The table below lists the band gap and volume per atom of 15 crystals of space group I-4m2, calculated with PBEsol in Quantum ESPRESSO 7.5. The mean atomic mass is determined by the formula and does not depend on the calculations.

```
crystal     band gap (eV)  mean atomic mass (u)  volume per atom (Å³)
RbKBi4              0.000                 160.1                35.489
Hg3Te2Se            0.000                 156.0                32.762
MnPtSb              0.000                 123.9                19.470
MgCd2Te3            1.138                 105.3                34.026
In5As4N             0.000                  88.8                25.093
MgCd2Se3            1.052                  81.0                27.520
Ge5Sn               0.000                  80.3                24.680
Y2AsPSe8            0.000                  76.3                27.636
CsRbOs4O12          0.000                  65.1                14.384
MgCd2S3             1.612                  57.6                24.019
Cd2Co3O5            0.000                  48.2                12.797
HfSiO4              4.066                  45.1                11.281
Al3SbP2             0.920                  44.1                23.023
Mg5SeS4             2.847                  32.9                23.208
SiO2                5.756                  20.0                21.107
```

The volume per atom ranges from 11.281 Å³ for HfSiO4 to 35.489 Å³ for RbKBi4. If the crystals are compared in pairs, the one with the larger volume per atom usually also has the higher mean atomic mass. Y2AsPSe8 and MnPtSb go against this tendency. The volume per atom is larger for Y2AsPSe8 (27.636 Å³) than for MnPtSb (19.470 Å³), whereas the mean atomic mass of Y2AsPSe8, 76.3 u, is lower than that of MnPtSb, 123.9 u. The series MgCd2S3 24.019 Å³, MgCd2Se3 27.520 Å³, MgCd2Te3 34.026 Å³ differs in one element only, taken successively down its group. Along it, the volume per atom rises each time. Averaged over the 4 crystals that contain oxygen, the volume per atom is 14.892 Å³. The remaining crystals average 26.993 Å³.